**Table of calculated bulk modulus and lattice parameter a: crystals of the CsCl type**

The table collects the calculated bulk modulus and lattice parameter a of 12 crystals of the CsCl type, obtained with SevenNet-l3i5 as implemented in SevenNet.

| crystal | bulk modulus (GPa) | a (Å) |
|---|---|---|
| ScAg | 69.5 | 3.44 |
| MgPd | 97.4 | 3.19 |
| PtSn | 116.4 | 3.38 |
| HfCu | 134.6 | 3.24 |
| AlCo | 182.8 | 2.85 |
| AlRh | 199.6 | 3.01 |
| GaRu | 200.1 | 3.03 |
| AlRu | 208.2 | 3.01 |
| TiMo | 210.7 | 3.17 |
| VMn | 234.4 | 2.88 |
| AlIr | 237.0 | 3.02 |
| RuSi | 278.2 | 2.94 |

In most cases, the bulk modulus is lower where the lattice parameter a is larger. Counter to the trend, AlIr shows a bulk modulus of 237.0 GPa, which is higher than the 182.8 GPa found for AlCo, even though AlIr has the larger lattice parameter a (3.02 Å against 2.85 Å). Averaged over the 3 crystals that contain ruthenium, the bulk modulus is 228.8 GPa. For the other crystals, the average is 164.7 GPa.